Computed mean nearest-neighbour distance and density of crystals that contain carbon

Here are 9 crystals that contain carbon with their mean nearest-neighbour distance and density, calculated with MACE-MPA-0 using MACE 0.3.16. Only the mean atomic mass is not a result of the calculations, since it follows from the formula.

| crystal | mean nearest-neighbour distance (Å) | density (g/cm³) | mean atomic mass (u) |
|---|---|---|---|
| Ta3NbC2 (Pm) | 2.1922 | 13.152 | 110 |
| Ca3Hf3Al2C2 (P-4m2) | 2.4815 | 6.013 | 73 |
| Ba2CdOsC6 (Fm-3m) | 2.2724 | 6.415 | 65 |
| TiWCN (R3m) | 2.1145 | 10.743 | 64 |
| Sc6InSnC2 (Fm-3m) | 2.4522 | 4.712 | 53 |
| Zr2NbMoC4 (C2/m) | 2.2527 | 7.323 | 52 |
| Ti2NbMoC4 (R3m) | 2.1835 | 6.560 | 42 |
| Fe3C2 (I4/mmm) | 1.9131 | 7.029 | 38 |
| ZrAlC2 (P4/mmm) | 2.2774 | 4.950 | 36 |

Ca3Hf3Al2C2 has the largest mean nearest-neighbour distance in the table, at 2.4815 Å, and Fe3C2 the smallest, at 1.9131 Å. Broadly speaking, a crystal with a higher density has a smaller mean nearest-neighbour distance, but the pattern is not strict. Compare Ta3NbC2 with Fe3C2. The density of Ta3NbC2 is higher (13.152 g/cm³ against 7.029 g/cm³), and still its mean nearest-neighbour distance of 2.1922 Å is larger than that of Fe3C2, which is 1.9131 Å.